The table collects LDA results from Quantum ESPRESSO for the densities of states near the Fermi level of 8 crystals of two elements. The calculations start from structures relaxed with PBEsol. The mean atomic mass is fixed by the formula and needs no calculation.

| crystal | structure | DOS within 0.2 eV of the Fermi level (states/eV per atom) | mean atomic mass (u) |
|---|---|---|---|
| HfCd2 | cubic Laves | 1.3 | 134.4 |
| CoRu | R-3m | 1.4 | 80.0 |
| CuMo | R-3m | 0.7 | 79.7 |
| ZrNi | Cmcm | 0.7 | 75.0 |
| SiSn | P3m1 | 0.2 | 73.4 |
| NbN | WC type | 0.1 | 53.5 |
| LiZn | Fd-3m | 0.3 | 36.2 |
| CrC2 | P6_222 | 0.5 | 25.3 |

Of all crystals listed, CoRu shows the highest density of states near the Fermi level, at 1.4 states/eV per atom, while NbN shows the lowest, at 0.1 states/eV per atom. The data show a broad trend in which the density of states near the Fermi level is higher where the mean atomic mass is higher.

The tendency does not hold for SiSn and CrC2. With a mean atomic mass of 73.4 u, SiSn exceeds CrC2 (25.3 u) in this respect, but its density of states near the Fermi level of 0.2 states/eV per atom is lower than that of CrC2, which is 0.5 states/eV per atom. Close agreement in mean atomic mass, 80.0 u for CoRu and 79.7 u for CuMo, comes with a clear difference in density of states near the Fermi level, 1.4 states/eV per atom and 0.7 states/eV per atom.